For 8 crystals of space group P4/mmm, the table gives the density of states near the Fermi level and maximum atomic spin moment. These are calculated values, obtained with optB86b-vdW in VASP. We took the structures as relaxed with PBEsol and did not relax them again.

| crystal | DOS within 0.2 eV of the Fermi level (states/eV per atom) | max. spin moment of an atom (μB) |
|---|---|---|
| MnFePd6 | 0.74 | 3.8 |
| MnFeNi6 | 0.80 | 3.2 |
| FeNi | 0.65 | 2.5 |
| MnFeCo6 | 1.65 | 2.4 |
| TiCrN2 | 0.38 | 2.3 |
| MnAl2Fe | 0.79 | 2.1 |
| ZnCoPb2S4 | 0.57 | 1.4 |
| Ti2CoCu | 1.34 | 0.0 |

The maximum atomic spin moment and the density of states near the Fermi level do not show any clear connection across these crystals.